# Calculated density and volume per atom of crystals of space group R3m

8 crystals of space group R3m listed. Their density and volume per atom were calculated with MACE-MPA-0, run in MACE. Mean atomic mass is not a calculated result. It follows from the formula.

```
crystal      mean atomic mass (u)  density (g/cm³)  volume per atom (Å³)
HfNb2VC4                    57.91            8.679                11.080
In8As4P3N                   82.82            5.203                26.435
Cd5SeS4                     76.93            4.722                27.052
MgFe4NiO8                   31.03            4.588                11.229
Cu3Ag2BrCl4                 62.81            4.470                23.332
ZrSi4Ge5                    56.67            4.122                22.831
LiFeO2                      23.70            3.915                10.050
Si8Ge5C                     42.85            3.555                20.011
```

Cd5SeS4 has the largest volume per atom in the table, 27.052 Å³. LiFeO2 has the smallest, 10.050 Å³. Trend: higher mean atomic mass, larger volume per atom. It holds for most rows, not all. One case that does not fit: HfNb2VC4 against Si8Ge5C. The mean atomic mass of HfNb2VC4 is higher (57.91 u against 42.85 u). Its volume per atom is smaller (11.080 Å³ against 20.011 Å³).